**Formation energy and mean nearest-neighbour distance in a set of crystals that contain fluorine**

This table collects WC results for the formation energy and mean nearest-neighbour distance of 9 crystals that contain fluorine. I performed the calculations with SIESTA 5.4.2. The mean atomic mass in the table is not a result of the calculations but follows directly from each formula.

| crystal | structure | formation energy (eV/atom) | mean nearest-neighbour distance (Å) | mean atomic mass (u) |
|---|---|---|---|---|
| Ba3CaCl4F4 | I4mm | -3.432 | 2.67 | 55.8 |
| SrF2 | fluorite | -4.153 | 2.49 | 41.9 |
| YF3 | Fm-3m | -4.039 | 2.39 | 36.5 |
| CaF2 | Pnma | -4.205 | 2.30 | 26.0 |
| Ag2F3 | R-3c | -1.062 | 2.28 | 54.5 |
| Na4LiF5 | R-3m | -2.824 | 2.26 | 19.4 |
| CsHfTlF6 | P3m1 | -3.412 | 2.20 | 70.0 |
| Ga4P3F3 | Cm | -1.261 | 2.11 | 42.9 |
| LiAgF2 | Pmn2_1 | -1.932 | 1.97 | 38.2 |

Ba3CaCl4F4 shows the largest mean nearest-neighbour distance in the table, 2.67 Å, while LiAgF2 shows the smallest, 1.97 Å. Across the table, the formation energy and the mean nearest-neighbour distance broadly move in opposite directions. Compare Ba3CaCl4F4 and CaF2. The formation energy of Ba3CaCl4F4 is higher (-3.432 eV/atom against -4.205 eV/atom), but its mean nearest-neighbour distance is larger (2.67 Å against 2.30 Å), contrary to the tendency.